Computed band gaps of selected crystals of space group I4_1/a that contain oxygen

This table gives band gaps for 6 crystals of space group I4_1/a that contain oxygen. None of these values are measured. They come from G0W0@PBE calculations carried out in VASP 6.6.1. Before these calculations, the structures were relaxed with a different method, PBE. The mean atomic mass in the table is not a result of the calculations. It follows directly from the formula.

```
crystal  band gap (eV)  mean atomic mass (u)
CaMoO4           5.358                 33.34
NaIO4            4.324                 35.65
ZrTiO4           4.842                 33.85
LiIO4            4.774                 32.97
CaSeO4           5.910                 30.51
CaWO4            5.988                 47.99
```

The band gap is largest for CaWO4 (5.988 eV) and smallest for NaIO4 (4.324 eV). Knowing the mean atomic mass of a crystal in this table tells you little about its band gap.